For this part of the work we calculated the minimum optical phonon frequency, elastic constant C44 and band gap of 12 crystals with the half-Heusler structure, using LDA as implemented in GPAW, and the results are collected in the table below.

| crystal | min. optical phonon at Γ (cm⁻¹) | C44 (GPa) | band gap (eV) |
|---|---|---|---|
| TiNiSi | 312.32 | 114 | 0.8 |
| HfNiSi | 251.79 | 98 | 0.8 |
| HfPdSi | 206.43 | 86 | 0.8 |
| ZrRhAs | 199.11 | 76 | 1.4 |
| TiIrSb | 197.56 | 75 | 0.8 |
| TaFeSb | 188.86 | 86 | 0.9 |
| HfPtSi | 187.67 | 89 | 1.3 |
| ZrPtGe | 181.34 | 82 | 1.3 |
| HfPdGe | 176.42 | 83 | 0.6 |
| HfAlAu | 169.69 | 78 | 0.7 |
| MgAgSn | 146.19 | 32 | 0.0 |
| HfPdPb | 131.61 | 65 | 0.3 |

The elastic constant C44 ranges from 32 GPa for MgAgSn up to 114 GPa for TiNiSi. As the minimum optical phonon frequency becomes higher, the elastic constant C44 generally becomes higher as well, though a few crystals may depart from this pattern. This tendency does not hold everywhere. TiIrSb has a higher minimum optical phonon frequency than HfPdGe (197.56 cm⁻¹ against 176.42 cm⁻¹), yet its elastic constant C44 of 75 GPa is lower than the 83 GPa of HfPdGe. For the series HfNiSi 98 GPa, HfPdSi 86 GPa, HfPtSi 89 GPa, in which one element is exchanged for heavier members of its group, the elastic constant C44 changes direction along the way. On average, the elastic constant C44 is 97 GPa among the 4 crystals that contain silicon, compared with 72 GPa among the rest of the table.